# Calculated density, elastic constant C44 and lattice parameter a for crystals of space group P3m1 that contain nitrogen

The density, elastic constant C44 and lattice parameter a of 18 crystals of space group P3m1 that contain nitrogen are given in the table. All of them were obtained from calculations with PBE in CP2K.

<table>
<tr><th>crystal</th><th>density (g/cm³)</th><th>C44 (GPa)</th><th>a (Å)</th></tr>
<tr><td>InSbAsN</td><td>5.68</td><td>22.29</td><td>4.1974</td></tr>
<tr><td>ScGaAsN</td><td>4.54</td><td>25.24</td><td>3.7960</td></tr>
<tr><td>HgSiPN</td><td>6.39</td><td>31.13</td><td>3.6351</td></tr>
<tr><td>YAlIn2N4</td><td>5.41</td><td>32.26</td><td>3.5418</td></tr>
<tr><td>AlIn2P2N</td><td>4.36</td><td>33.26</td><td>3.8957</td></tr>
<tr><td>Al2AsN</td><td>3.62</td><td>44.71</td><td>3.5622</td></tr>
<tr><td>ScInN2</td><td>5.08</td><td>47.01</td><td>3.5689</td></tr>
<tr><td>AlGaPN</td><td>3.81</td><td>53.31</td><td>3.5201</td></tr>
<tr><td>Al2PN</td><td>2.69</td><td>53.75</td><td>3.4927</td></tr>
<tr><td>GaInN2</td><td>6.26</td><td>58.67</td><td>3.4124</td></tr>
<tr><td>InAlN2</td><td>5.28</td><td>61.67</td><td>3.3435</td></tr>
<tr><td>ScAlN2</td><td>3.31</td><td>69.96</td><td>3.3405</td></tr>
<tr><td>AlBPN</td><td>2.96</td><td>83.15</td><td>3.1721</td></tr>
<tr><td>YScN2</td><td>4.28</td><td>100.45</td><td>3.8687</td></tr>
<tr><td>B3AsPN</td><td>3.99</td><td>121.05</td><td>3.0986</td></tr>
<tr><td>AlB2PN2</td><td>3.12</td><td>133.00</td><td>3.0006</td></tr>
<tr><td>GaB2PN2</td><td>4.17</td><td>133.13</td><td>3.0386</td></tr>
<tr><td>B2PN</td><td>3.12</td><td>168.92</td><td>2.8990</td></tr>
</table>

The elastic constant C44 is highest for B2PN (168.92 GPa) and lowest for InSbAsN (22.29 GPa). The elastic constant C44 and the lattice parameter a mostly move in opposite directions here, with a higher elastic constant C44 usually meaning a smaller lattice parameter a. An example that does not fit is YScN2, whose elastic constant C44 of 100.45 GPa is higher than the 53.31 GPa of AlGaPN, while its lattice parameter a, at 3.8687 Å, is larger than the 3.5201 Å of AlGaPN. Averaged over the 5 crystals that contain boron, the elastic constant C44 is 127.85 GPa. For the remaining crystals the mean is 48.75 GPa.